### Crystals of space group I-4: band gaps

The band gaps given here for 13 crystals of space group I-4 are computed values. They come from r2SCAN calculations carried out with VASP. The atomic positions and cell shapes were taken from a prior PBEsol relaxation. Unlike the other columns, the mean atomic mass is not computed. It is fixed by the composition.

| crystal | mean atomic mass (u) | band gap (eV) |
|---|---|---|
| SiGe5N8 | 35.95 | 2.810 |
| ZrHf2TiS8 | 62.71 | 0.937 |
| ZrHf2TiSe8 | 93.99 | 0.480 |
| Al2CuAgSe4 | 67.66 | 1.468 |
| YNbGe2O8 | 37.92 | 3.308 |
| Ag2SnPbTe4 | 131.51 | 0.175 |
| AlAsO4 | 27.65 | 5.093 |
| Si2GeSnN4 | 37.94 | 0.000 |
| Ga2CdTe4 | 108.89 | 1.456 |
| ZrHf2TiO8 | 52.01 | 3.798 |
| Zn4SiGeO8 | 35.02 | 2.940 |
| Al2AsPO8 | 23.99 | 5.375 |
| LiLaW2O8 | 53.46 | 4.444 |

- The band gap of Al2AsPO8 is the largest in this set, at 5.375 eV. At the other end, Si2GeSnN4 has a band gap of 0.000 eV.
- There is an inverse tendency between band gap and mean atomic mass. Crystals with a larger band gap mostly show a lower mean atomic mass.
- Compare Al2CuAgSe4 with Si2GeSnN4. The band gap is 1.468 eV for Al2CuAgSe4 and 0.000 eV for Si2GeSnN4. The mean atomic mass, however, is 67.66 u for Al2CuAgSe4 and 37.94 u for Si2GeSnN4, so that of Al2CuAgSe4 is higher.